**Formation energy and volume per atom across a set of crystals that contain calcium**

The table below lists the formation energy and volume per atom of 12 crystals that contain calcium. All values were calculated with MACE-MPA-0+D3(BJ) in MACE.

\begin{tabular}{lrrr}
\hline
crystal & structure & formation energy (eV/atom) & volume per atom (Å³) \\
\hline
CaHfAl2O6 & P4/mmm & -3.15 & 9.768 \\
BaCaTi2O6 & I-42m & -3.31 & 12.148 \\
CaSO4 & F-43m & -2.26 & 25.428 \\
Sr2Ca2As2O & Cmm2 & -1.76 & 24.759 \\
SrCa2O3 & Immm & -2.96 & 15.773 \\
CaGeO3 & R-3 & -2.51 & 11.776 \\
Ca3SiS & Imma & -1.03 & 27.083 \\
SrCaSn2O6 & Amm2 & -2.42 & 13.535 \\
BaCaTi2O6 & P4/mmm & -3.32 & 12.200 \\
Ba2CaTi4PbO12 & Fmm2 & -3.12 & 12.607 \\
CaMg2ZnCd2O6 & Cm & -2.08 & 14.252 \\
Ca2TaBiO6 & Amm2 & -2.61 & 21.013 \\
\hline
\end{tabular}

The largest volume per atom is found for Ca3SiS and the smallest for CaHfAl2O6, with values of 27.083 Å³ and 9.768 Å³. On the whole, the volume per atom tends to be larger where the formation energy is higher. An exception is CaGeO3: its formation energy is higher than that of Ba2CaTi4PbO12 (-2.51 eV/atom against -3.12 eV/atom), yet its volume per atom is smaller (11.776 Å³ against 12.607 Å³). The mean volume per atom is 12.318 Å³ for the 3 crystals that contain titanium and 18.154 Å³ for the others.